The table summarizes the elastic constant C11, density of states near the Fermi level and lattice parameter a computed for 9 crystals with the fcc structure, using the rev-vdW-DF2 method as implemented in CP2K.

| crystal | C11 (GPa) | DOS within 0.2 eV of the Fermi level (states/eV per atom) | a (Å) |
|---|---|---|---|
| Re | 574.7 | 0.86 | 3.8961 |
| Tc | 451.7 | 1.11 | 3.8594 |
| Mn | 391.6 | 1.49 | 3.4967 |
| Pt | 326.5 | 1.85 | 3.9555 |
| Pd | 219.3 | 2.27 | 3.9278 |
| Cu | 185.9 | 0.30 | 3.6271 |
| Au | 176.3 | 0.29 | 4.1249 |
| Hf | 142.4 | 1.46 | 4.4607 |
| Al | 103.3 | 0.39 | 4.0476 |

The upper end of the elastic constant C11 range is occupied by Re (574.7 GPa) and the lower end by Al (103.3 GPa). A larger lattice parameter a is generally accompanied by a lower elastic constant C11, although the trend is not strict. An exception is provided by Re and Mn: Re has the larger lattice parameter a (3.8961 Å against 3.4967 Å), yet its elastic constant C11 is higher (574.7 GPa against 391.6 GPa). A similar exception is presented by Pt and Cu. For Pt, a larger lattice parameter a was calculated (3.9555 Å, compared with 3.6271 Å for Cu), but the elastic constant C11 obtained for Pt (326.5 GPa) is higher than that of Cu, which amounts to 185.9 GPa. Re and Pd have nearly the same lattice parameter a (3.8961 Å and 3.9278 Å) but clearly different elastic constants C11 (574.7 GPa and 219.3 GPa).